# Computed minimum direct gap, ionisation energy and mean nearest-neighbour distance of selected films that contain tellurium

For 10 films that contain tellurium, minimum direct gap, ionisation energy and mean nearest-neighbour distance were computed at the PBE level using the unnamed code and are summarized in the table.

| crystal | crystal structure | film | minimum direct gap (eV) | ionisation energy (eV) | mean nearest-neighbour distance (Å) |
|---|---|---|---|---|---|
| ZnCdTe2(11-20) | P3m1 | 4.5 Å | 2.387 | 5.614 | 2.666 |
| Zn2Cd2Te3Se(11-20) | R3m | 4.4 Å | 2.021 | 5.497 | 2.605 |
| Mg5TeSe3S(100) | Imm2 | 6.4 Å | 2.005 | 5.353 | 2.532 |
| Zn4Te2SeS(010) | Cm | 6.3 Å | 1.912 | 5.507 | 2.428 |
| ZnTe(110) | zinc blende | 6.6 Å | 1.782 | 5.249 | 2.627 |
| ZnBe3TeSe2S(010) | Cm | 11.4 Å | 1.691 | 5.832 | 2.207 |
| Zn2Hg3Te3Se2(11-20) | R3m | 4.5 Å | 1.530 | 5.355 | 2.595 |
| HgZnTe2(11-20) | R3m | 6.8 Å | 1.041 | 5.122 | 2.686 |
| LiGaTe2(11-20) | R3m | 19.8 Å | 0.276 | 5.051 | 2.607 |
| Sb4Te3Se3(110) | C2/m | 3.5 Å | 0.150 | 4.990 | 2.728 |

In most cases the ionisation energy is higher where the minimum direct gap is larger. Zn2Cd2Te3Se(11-20) deviates from this trend: its minimum direct gap (2.021 eV) exceeds that of ZnBe3TeSe2S(010) (1.691 eV), yet its ionisation energy (5.497 eV) is lower than that of ZnBe3TeSe2S(010) (5.832 eV).

The 7 crystals that contain zinc have a mean ionisation energy of 5.454 eV, against 5.131 eV for the remainder. The ionisation energy of ZnBe3TeSe2S(010), 5.832 eV, is the maximum of the set. The minimum, 4.990 eV, belongs to Sb4Te3Se3(110).